# Calculated maximum gap near the Fermi level and defect formation energy for point defects in crystals that contain tin

For 10 point defects in crystals that contain tin the table gives maximum gap near the Fermi level and defect formation energy, each value calculated at the PBE level with CP2K 2026.2.

| crystal | crystal structure | defect | max. gap near the Fermi level (eV) | defect formation energy (eV) |
|---|---|---|---|---|
| Si3Ge4Sn | Pmm2 | Ge vacancy (next to 4 Si), cell of 31 atoms | 0.216 | 3.58 |
| HfSnO4 | Cmmm | O vacancy (next to 1 Hf and 2 Sn), +1.6% biaxial strain in the (100) plane, cell of 23 atoms | 0.672 | 3.92 |
| HfSn2Se2S4 | – | Se-on-S antisite (site 3 of 4), sheet, cell of 27 atoms | 0.687 | 0.12 |
| Si2SnC3 | P3m1 | C-on-Si antisite (site 2 of 2), cell of 24 atoms | 0.816 | 4.72 |
| HfSn3O8 | P2/m | Hf-on-Sn antisite (site 2 of 2), cell of 24 atoms | 1.758 | -6.31 |
| Ba3Hf2SnO9 | P-3m1 | Hf-on-Ba antisite (site 1 of 2), cell of 30 atoms | 2.248 | 1.23 |
| Rb2SnO2 | P2_12_12_1 | Rb vacancy (4-fold site), cell of 39 atoms | 2.248 | 2.17 |
| CdSnF6 | R-3 | Sn-on-Cd antisite, cell of 32 atoms | 2.408 | 0.02 |
| Hf4Si2GeSnO16 | P-4m2 | Sn-on-Hf antisite (site 3 of 3), cell of 24 atoms | 2.514 | 7.37 |
| Hf3SnO8 | P-43m | O interstitial, cell of 25 atoms | 3.046 | 2.03 |

Sorting by defect formation energy leaves the maximum gaps near the Fermi level scattered, so for this set there is no clear link between them.